### Worked example: the ionisation energy, electron affinity and band gap of single layers

The table below lists the ionisation energy, electron affinity and band gap of 12 single layers. All values were calculated with LDA in SIESTA. These calculations start from crystal structures that had been relaxed with rev-vdW-DF2.

| crystal | ionisation energy (eV) | electron affinity (eV) | band gap (eV) |
|---|---|---|---|
| GaBi2SbTe6 | 5.3 | 5.0 | 0.263 |
| Sb2Se3 | 5.5 | 4.7 | 0.790 |
| WTe2 | 5.0 | 3.9 | 1.114 |
| MoTe2 | 5.2 | 4.1 | 1.117 |
| MoSe2 | 5.7 | 4.2 | 1.525 |
| MoS2 | 6.1 | 4.4 | 1.750 |
| WO2F2 | 8.8 | 6.6 | 2.219 |
| PbC2O4 | 6.0 | 3.1 | 2.907 |
| InB2N3 | 5.6 | 2.3 | 3.356 |
| HfSnO3 | 5.5 | 2.1 | 3.407 |
| BaSnF4 | 5.7 | 1.3 | 4.335 |
| CaCl2 | 8.2 | 2.6 | 5.576 |

The electron affinity ranges from 1.3 eV for BaSnF4 to 6.6 eV for WO2F2. There is a general tendency for the band gap to be smaller where the electron affinity is larger. Not every crystal fits this picture. For WO2F2 the electron affinity is 6.6 eV, which is larger than the 3.9 eV of WTe2, but for WTe2 the band gap is 1.114 eV, and that of WO2F2, 2.219 eV, is larger.